We have now completed rev-vdW-DF2 calculations in Quantum ESPRESSO for 10 sheets that contain selenium, and the table below gives the resulting minimum direct gap, energy above the bulk and mean nearest-neighbour distance for each of them.

```
crystal              form  minimum direct gap (eV)  energy above the bulk (J/m²)  mean nearest-neighbour distance (Å)
SnBi2Te2Se2  single layer                      0.5                          0.46                               2.9668
As2Se3       single layer                      0.9                          0.40                               2.5318
ScAlSe3      single layer                      1.0                          0.37                               2.4626
Mo4Se5S3     single layer                      1.6                          0.35                               2.4586
ZrSe2            4 layers                      1.0                          0.35                               2.6950
Mo4Se7S      single layer                      1.5                          0.34                               2.4886
ZrHfSe3S         2 layers                      0.5                          0.32                               2.6181
Ge2BiSbSe5   single layer                      0.8                          0.32                               2.8239
ZnSnSeS          3 layers                      1.1                          0.30                               2.4953
GaSe             2 layers                      1.4                          0.25                               2.4648
```

The table suggests that a larger mean nearest-neighbour distance goes, more often than not, with a smaller minimum direct gap. The comparison between Mo4Se7S and ScAlSe3 runs the other way. Although the mean nearest-neighbour distance of Mo4Se7S is larger, at 2.4886 Å against 2.4626 Å, its minimum direct gap is larger, at 1.5 eV against 1.0 eV.